### Crystals that contain aluminium: density of states near the Fermi level, density and formation energy

Here we look at 9 crystals that contain aluminium. For each one, PBEsol calculations in Quantum ESPRESSO gave the density of states near the Fermi level, density and formation energy shown in the table.

| crystal | structure | DOS within 0.2 eV of the Fermi level (states/eV per atom) | density (g/cm³) | formation energy (eV/atom) |
|---|---|---|---|---|
| Al3Pt5 | Cmmm | 0.3 | 15.25 | -0.9101 |
| Ba3Al2In2 | Immm | 1.1 | 4.63 | -0.2938 |
| V3Al2WC2 | P3m1 | 0.5 | 7.14 | -0.4638 |
| Al5Ni2IrRu2 | P4mm | 0.4 | 8.48 | -0.7135 |
| La2AlRuO6 | Fm-3m | 0.4 | 7.32 | -2.7430 |
| Al3Cu2 | R-3m | 0.3 | 4.99 | -0.1024 |
| Be2AlGaIr4 | R-3m | 0.3 | 15.02 | -0.6225 |
| CaAl2 | I4/mmm | 0.5 | 2.42 | -0.1393 |
| AlSi2Se6 | C222 | 0.7 | 3.19 | -0.1770 |

Compare the formation energy and density columns: a higher formation energy tends to go with a lower density. Not every pair follows this. For Al3Cu2 and AlSi2Se6 the formation energy is -0.1024 eV/atom and -0.1770 eV/atom, and the density is 4.99 g/cm³ and 3.19 g/cm³, so Al3Cu2 has the higher formation energy but the higher density. Among these crystals, CaAl2 has the lowest density (2.42 g/cm³) and Al3Pt5 the highest (15.25 g/cm³).